Below are calculated values of substitution energy, change in volume per atom and distance to the site's neighbours for 15 gallium-doped crystals. The calculations used PET-OMat-S in UPET 0.3.1.

```
crystal     crystal structure                      defect  substitution energy (eV)  change in volume (%)  mean distance to neighbours (Å)
RbCdF3       cubic perovskite  Ga-doped, cell of 35 atoms                    −0.629                 −2.39                             1.96
CdHg2Te3                   C2  Ga-doped, cell of 24 atoms                    −0.025                 −2.09                             2.68
AuPd                     R-3m  Ga-doped, cell of 32 atoms                    −1.163                 −0.57                             2.82
SiGeO4                    I-4  Ga-doped, cell of 30 atoms                     1.506                 −0.34                             1.84
AlMo3                   Pm-3n  Ga-doped, cell of 32 atoms                     0.240                  0.00                             2.78
Al5W                   P6_322  Ga-doped, cell of 36 atoms                     0.333                  0.09                             2.80
SiGe3                  P6_3mc  Ga-doped, cell of 32 atoms                     0.200                  0.10                             2.45
Si3Ge2                   Imm2  Ga-doped, cell of 30 atoms                     0.303                  0.19                             2.43
Al4Ag                   P-6m2  Ga-doped, cell of 40 atoms                     0.054                  0.28                             2.88
Zn7TeSe2S4                R3m  Ga-doped, cell of 42 atoms                     0.918                  0.69                             2.47
SiSnC2                   P3m1  Ga-doped, cell of 32 atoms                     1.308                  1.32                             2.10
Si3Ge2SnN8                 C2  Ga-doped, cell of 28 atoms                     2.764                  2.34                             1.93
Si3N4                   I-43d  Ga-doped, cell of 28 atoms                     2.671                  2.41                             1.92
Mo3B2                  P4/mbm  Ga-doped, cell of 30 atoms                     2.199                  2.98                             2.15
BAs               zinc blende  Ga-doped, cell of 32 atoms                     0.728                  3.77                             2.34
```

The distance to the site's neighbours ranges from 1.84 Å for Ga-doped SiGeO4 to 2.88 Å for Ga-doped Al4Ag. Where the substitution energy is higher, the distance to the site's neighbours is mostly smaller. Ga-doped Al5W and Ga-doped RbCdF3 do not fit the tendency. The substitution energy is 0.333 eV for Ga-doped Al5W and −0.629 eV for Ga-doped RbCdF3. The distance to the site's neighbours is 2.80 Å for Ga-doped Al5W and 1.96 Å for Ga-doped RbCdF3, so the distance to the site's neighbours of Ga-doped Al5W is larger. Split the table into the 3 crystals that contain aluminium and the rest. The mean distance to the site's neighbours is 2.82 Å for the first group and 2.26 Å for the second.

The defects are neutral. Their energies are for atoms exchanged with the pure elements.